## Calculated band gap and effective hole mass of crystals that contain germanium

This table holds calculated values of the band gap and effective hole mass for 11 crystals that contain germanium, obtained with optB88-vdW in CP2K. The crystal structures come from an earlier relaxation with r2SCAN.

```
crystal             band gap (eV)  hole mass (mₑ)
ScGaSiGeO7 (P1)               4.0           3.019
GeC3O8 (C2)                   4.5           2.069
Li2MoGeO6 (R-3)               2.4           1.989
GeSnO4 (P-42_1m)              1.2           1.548
Si4GeSnN8 (Pm)                3.0           1.289
K6Au2Si5Ge3 (Pm)              0.8           0.704
K6Au2Si3Ge5 (Pm)              0.6           0.494
K3AuSi3Ge (Pmn2_1)            0.8           0.478
Sc2GeS4 (I-4m2)               0.6           0.312
Si15Ge (Amm2)                 0.8           0.223
Si7Ge3 (I-4m2)                0.6           0.191
```

Averaged over the 4 crystals that contain oxygen, the band gap is 3.0 eV, compared with 1.0 eV for the rest. Crystals with a larger effective hole mass tend to have a larger band gap as well, though the relation is not strict. Compared with Si15Ge, K6Au2Si3Ge5 has a larger effective hole mass, 0.494 mₑ against 0.223 mₑ, but a band gap that is smaller, 0.6 eV against 0.8 eV.